### Table of elastic constant C13, formation energy and elastic constant C44 for crystals that contain thorium

The following table gives calculated values of elastic constant C13, formation energy and elastic constant C44 for 10 crystals that contain thorium. All calculations used PBEsol and were run in the unnamed plane-wave code.

| crystal | structure | C13 (GPa) | formation energy (eV/atom) | C44 (GPa) |
|---|---|---|---|---|
| ThZn2 | P6/mmm | 70 | −0.2591 | 42.46 |
| ThSi2 | I4_1/amd | 88 | −0.6764 | 51.56 |
| ThRu2Si2 | I4/mmm | 113 | −0.9607 | 93.70 |
| ThAl8Ni4 | I4/mmm | 64 | −0.5624 | 74.84 |
| ThSb2 | P4/nmm | 55 | −0.8021 | 22.96 |
| Th2Pd | I4/mcm | 65 | −0.5005 | 28.96 |
| ThK2F6 | P-62m | 23 | −3.6158 | 15.03 |
| ThCu2Ge2 | P4/nmm | 113 | −0.5400 | 74.82 |
| ThRu2Ge2 | I4/mmm | 114 | −0.7072 | 76.49 |
| ThPd2Ge2 | I4/mmm | 127 | −0.8585 | 63.68 |

The elastic constant C13 ranges from 23 GPa for ThK2F6 to 127 GPa for ThPd2Ge2. As a rule, though not without exception, a crystal with a higher elastic constant C13 also has a higher elastic constant C44. The trend does not hold for every pair. ThSi2 has the higher elastic constant C13 (88 GPa against 64 GPa), yet its elastic constant C44 is lower than that of ThAl8Ni4 (51.56 GPa against 74.84 GPa). The tendency fails for ThPd2Ge2 and ThRu2Si2 too. Although the elastic constant C13 of ThPd2Ge2, 127 GPa, is higher than that of ThRu2Si2, 113 GPa, the elastic constant C44 of ThPd2Ge2, 63.68 GPa, is lower than that of ThRu2Si2, 93.70 GPa.